Calculations with PET-OMat-S, carried out in UPET, provide the defect formation energy and maximum shift of a host atom of the 13 point defects in crystals that contain nitrogen listed below.

| crystal | crystal structure | defect | defect formation energy (eV) | max. shift of a host atom (Å) |
|---|---|---|---|---|
| Al6P5N | P31m | Al vacancy (site 3 of 3), cell of 35 atoms | 4.491 | 1.008 |
| GaInAsN | P3m1 | Ga vacancy, cell of 35 atoms | 2.867 | 0.445 |
| Ti5Ge3N | P6_3/mcm | Ti vacancy (8-fold site), cell of 35 atoms | 1.949 | 0.091 |
| Sc8N5 | R-3m | Sc interstitial, cell of 53 atoms | 4.931 | 0.372 |
| InN | wurtzite | In interstitial, cell of 37 atoms | 5.199 | 1.048 |
| ZnSnN2 | R3m | Sn-on-Zn antisite, cell of 28 atoms | 0.788 | 0.069 |
| ScAlN2 | P3m1 | Sc interstitial, cell of 37 atoms | 4.549 | 0.641 |
| InAlN2 | P3m1 | N vacancy (next to 3 Al and 1 In), cell of 35 atoms | 3.028 | 0.360 |
| Si3Ge3N8 | Cc | Si-on-Ge antisite (site 1 of 3), cell of 28 atoms | -2.424 | 0.102 |
| Sc2AlN3 | Immm | N vacancy (site 1 of 2), cell of 29 atoms | 3.505 | 0.102 |
| ScV4N5 | P4/mmm | V vacancy, cell of 29 atoms | 3.252 | 0.226 |
| ZrN | NiAs type | C interstitial, cell of 37 atoms | 4.280 | 0.750 |
| ZrHfN2 | P-6m2 | Zr vacancy, cell of 47 atoms | 3.757 | 0.080 |

- The largest maximum shift of a host atom in the table belongs to the In interstitial in InN (1.048 Å). The smallest belongs to the Sn-on-Zn antisite in ZnSnN2 (0.069 Å).
- As a rule, though not without exceptions, the crystals with the higher defect formation energy are also those with the larger maximum shift of a host atom.
- The tendency is not followed by the Zr vacancy in ZrHfN2 and the Ga vacancy in GaInAsN. Here the Zr vacancy in ZrHfN2 has the higher defect formation energy, 3.757 eV compared with 2.867 eV, while its maximum shift of a host atom of 0.080 Å is smaller than the value of 0.445 Å for the Ga vacancy in GaInAsN.